Crystals of four elements: density and elastic constant C33

This table covers 7 crystals of four elements. Listed are density and elastic constant C33, calculated at the r2SCAN level with the unnamed code.

| crystal | structure | density (g/cm³) | C33 (GPa) |
|---|---|---|---|
| Cu2ZnSnS4 | I-42m | 4.60 | 103 |
| GaIn2As2P | P3m1 | 5.18 | 130 |
| CuSnPF | P4/mmm | 5.61 | 313 |
| Ba2ZrNbO6 | P4/mmm | 6.43 | 326 |
| YSc2InN4 | I4/mmm | 5.76 | 339 |
| YScGaN3 | P3m1 | 5.78 | 397 |
| HfTaNb2N4 | P-6m2 | 11.50 | 655 |

Elastic constant C33 and density tend to rise together: where elastic constant C33 is higher, density is usually higher. Compare YSc2InN4 and Ba2ZrNbO6: YSc2InN4 has the higher elastic constant C33 (339 GPa, 326 GPa), yet its density of 5.76 g/cm³ is lower than that of Ba2ZrNbO6, 6.43 g/cm³.